The table gives calculated values for 11 fluorine-doped crystals. It shows the distance to the site's neighbours and substitution energy. We used SevenNet-0 in SevenNet for all of them.

```
crystal     crystal structure                                                                defect  mean distance to neighbours (Å)  substitution energy (eV)
ZrN                 rock salt                                             F-doped, cell of 32 atoms                           2.5104                      0.07
LiInO                  P4/mmm                                             F-doped, cell of 24 atoms                           2.3188                     -1.62
MgZn6CdO8                  Cm                                             F-doped, cell of 32 atoms                           2.2777                     -0.19
Ba2TiSnO6                Pmm2                                             F-doped, cell of 40 atoms                           2.2615                     -0.94
LiAlO2                   R-3m  F-doped, −0.75% biaxial strain in the (0001) plane, cell of 28 atoms                           2.1538                      2.65
IrO2                 P4_2/mnm                                             F-doped, cell of 24 atoms                           2.1378                     -0.35
LaCuO3                   R-3c                                             F-doped, cell of 40 atoms                           2.1080                     -1.71
Ga2O3                    C2/m                                             F-doped, cell of 30 atoms                           2.0955                      0.47
GaInO3                     Cm                                             F-doped, cell of 30 atoms                           2.0506                     -0.35
ZrTi2Pb3O9               P4mm                                             F-doped, cell of 30 atoms                           2.0088                     -0.59
CdH2O2                      –                                      F-doped, sheet, cell of 35 atoms                           0.9430                     -0.22
```

In the table, the distance to the site's neighbours ranges from 0.9430 Å for F-doped CdH2O2 to 2.5104 Å for F-doped ZrN. So F-doped ZrN has the largest distance to the site's neighbours and F-doped CdH2O2 the smallest distance to the site's neighbours. We see no clear link between the substitution energy and the distance to the site's neighbours here. The defects carry no charge. Their energies count atoms as exchanged with the pure elements.